**Table of crystals of space group P3m1 with mean nearest-neighbour distance and Fermi velocity**

This table covers 10 crystals of space group P3m1. For each crystal it gives the mean nearest-neighbour distance and Fermi velocity. The values come from calculations with PBE in SIESTA 5.4.2.

| crystal | mean nearest-neighbour distance (Å) | mean Fermi velocity (×10⁵ m/s) |
|---|---|---|
| InAg2Au | 2.9447 | 11.57 |
| CdAg2Au | 2.9264 | 11.15 |
| CdPdPtSb | 2.7554 | 7.86 |
| CuAgIrRu | 2.6619 | 4.50 |
| MnCuPt | 2.6288 | 4.21 |
| AlCuPt | 2.5900 | 6.85 |
| NiPtAsI | 2.5712 | 3.39 |
| NiAuPdSn | 2.5522 | 4.68 |
| VSiSnC | 2.0999 | 2.60 |
| TaSiC2 | 1.9768 | 3.31 |

The mean nearest-neighbour distance ranges from 1.9768 Å for TaSiC2 to 2.9447 Å for InAg2Au. The mean nearest-neighbour distance and the Fermi velocity tend to rise together. There may be exceptions. Not every pair follows the trend. For CuAgIrRu, the mean nearest-neighbour distance is 2.6619 Å and the Fermi velocity is 4.50 ×10⁵ m/s. For AlCuPt, they are 2.5900 Å and 6.85 ×10⁵ m/s. So CuAgIrRu has the larger mean nearest-neighbour distance but the lower Fermi velocity. Compare MnCuPt with NiAuPdSn. The mean nearest-neighbour distance is 2.6288 Å for MnCuPt and 2.5522 Å for NiAuPdSn. MnCuPt thus has the larger mean nearest-neighbour distance. Its Fermi velocity is nevertheless lower, with 4.21 ×10⁵ m/s versus 4.68 ×10⁵ m/s. This is another exception.